## Calculated minimum optical phonon frequency, mean nearest-neighbour distance and degree of spin polarisation near the Fermi level for crystals of space group P-3m1

For 8 crystals of space group P-3m1, the table gives the minimum optical phonon frequency, mean nearest-neighbour distance and degree of spin polarisation near the Fermi level as calculated with PBEsol. The calculations were run in the unnamed plane-wave code.

| crystal | min. optical phonon at Γ (cm⁻¹) | mean nearest-neighbour distance (Å) | degree of spin polarisation (%) |
|---|---|---|---|
| K2RhF6 | 55.9 | 2.1214 | 97.68 |
| Ti3Ni2 | 151.0 | 2.4963 | 10.59 |
| Hf2VO6 | −91.9 | 2.0908 | 100.00 |
| K2IrF6 | 38.4 | 2.1383 | 97.83 |
| Sr2CrGeO6 | −73.1 | 2.0707 | 100.00 |
| Fe2N3 | 177.5 | 1.7015 | 39.32 |
| Na2MnN2 | −45.6 | 2.1231 | 45.12 |
| ZrCrN2 | 173.9 | 2.1416 | 46.71 |

Looking down the columns, the crystals with the higher degree of spin polarisation near the Fermi level usually have the lower minimum optical phonon frequency. This does not hold for K2RhF6 and Na2MnN2. Although K2RhF6 has a higher degree of spin polarisation near the Fermi level, 97.68 % against 45.12 %, its minimum optical phonon frequency of 55.9 cm⁻¹ is higher than the −45.6 cm⁻¹ of Na2MnN2. The lowest minimum optical phonon frequency belongs to Hf2VO6, at −91.9 cm⁻¹. The highest belongs to Fe2N3, at 177.5 cm⁻¹.

The table lists imaginary phonon frequencies as negative numbers. Any such entry shows that the crystal is not stable in the structure used.